# Phosphorus-doped crystals that contain arsenic: gap between filled and empty levels and substitution energy

For this exercise, 9 phosphorus-doped crystals that contain arsenic were calculated with PBEsol in VASP 6.6.1, and the table gives their gap between filled and empty levels and substitution energy.

```
crystal      crystal structure                            defect  gap between filled and empty levels (eV)  substitution energy (eV)
Al2SbAs                  P-4m2         P-doped, cell of 32 atoms                                     0.610                     -0.92
TaAs                    I4_1md         P-doped, cell of 36 atoms                                     0.000                     -0.77
Ca4In4SbAs3                R3m         P-doped, cell of 48 atoms                                     0.000                     -0.30
MgSiAs2                  I-42d         P-doped, cell of 32 atoms                                     1.046                     -0.23
WAsBr                        –  P-doped, sheet, cell of 36 atoms                                     0.736                     -0.17
Al2Ga3As5                  R3m         P-doped, cell of 40 atoms                                     0.848                     -0.15
Al2In3As5                   Cm         P-doped, cell of 30 atoms                                     0.479                     -0.09
Ca4BiAs                   I4mm         P-doped, cell of 30 atoms                                     0.000                      0.22
MgGeAs2                  I-42d         P-doped, cell of 32 atoms                                     0.000                      1.15
```

Comparing the gap between filled and empty levels and the substitution energy column, we find no clear trend between them. The defect energies assume that atoms are exchanged with the pure elements, and the defects carry no charge.